**On the lattice parameter a, Debye temperature and elastic constant C11 of crystals of space group Pm-3n**

In the table that follows, 6 crystals of space group Pm-3n are listed together with their lattice parameter a, Debye temperature and elastic constant C11, as calculated with SevenNet-l3i5 in SevenNet 0.13.0.

| crystal | a (Å) | elastic Debye temperature (K) | C11 (GPa) |
|---|---|---|---|
| V3Si | 4.7079 | 433.88 | 249.02 |
| Mn3Ga | 4.5447 | 432.67 | 324.91 |
| Nb3Si | 5.1315 | 432.42 | 331.09 |
| Fe3Si | 4.4929 | 454.91 | 363.45 |
| Ta3Si | 5.1095 | 332.93 | 376.18 |
| Mo3Si | 4.9206 | 399.15 | 385.24 |

Crystals with a higher Debye temperature tend to have a smaller lattice parameter a. Comparison of V3Si with Mn3Ga shows a departure from this pattern. The Debye temperature of V3Si is higher (433.88 K compared with 432.67 K), whereas its lattice parameter a is larger (4.7079 Å compared with 4.5447 Å). The values of the Debye temperature extend from 332.93 K, obtained for Ta3Si, up to 454.91 K, obtained for Fe3Si.